# Computed effective electron mass and band gap across crystals of four elements

Here are 16 crystals of four elements with their effective electron mass and band gap, all calculated with mBJ in VASP. Before these calculations, PBEsol serves to relax the crystal structures.

| crystal | structure | electron mass (mₑ) | band gap (eV) |
|---|---|---|---|
| ZrHf4SnO12 | I222 | 2.80 | 6.2 |
| Hf4Zn3SnO12 | Im-3 | 1.09 | 4.6 |
| AlGaIn2O6 | Imm2 | 0.43 | 4.5 |
| CsNaNiF6 | F-43m | 8.12 | 4.1 |
| CsLiNiF6 | F-43m | 7.57 | 4.0 |
| Mg2ZnCdO4 | R-3m | 0.42 | 3.4 |
| KZr2BiO6 | P4/mmm | 0.61 | 3.2 |
| MgZnFeH6 | F-43m | 1.10 | 3.1 |
| CaZrAl2O6 | P4/mmm | 0.80 | 2.6 |
| Zn5TeSe3S | Imm2 | 0.21 | 2.4 |
| MgZn2CdO4 | P3m1 | 0.43 | 1.8 |
| K4AgAuSb2 | C2/m | 0.45 | 1.8 |
| CsInP2S6 | Imm2 | 1.00 | 1.5 |
| AlGaIn2Te6 | P1 | 0.27 | 1.1 |
| Sr2TiPbO6 | P4/mmm | 0.25 | 1.0 |
| In4SbAs2P | Pmm2 | 0.05 | 0.4 |

The band gap and the effective electron mass mostly go together. A larger band gap usually comes with a larger effective electron mass. Mg2ZnCdO4 and CsInP2S6 go against this: Mg2ZnCdO4 has the larger band gap (3.4 eV against 1.5 eV), yet its effective electron mass is smaller, 0.42 mₑ against 1.00 mₑ. AlGaIn2O6 and MgZnFeH6 break the trend too: AlGaIn2O6 has the larger band gap (4.5 eV against 3.1 eV), yet its effective electron mass of 0.43 mₑ is smaller than the 1.10 mₑ of MgZnFeH6. Averaged over the crystals that contain zirconium, 3 in all, the band gap is 4.0 eV. For the rest it is 2.6 eV.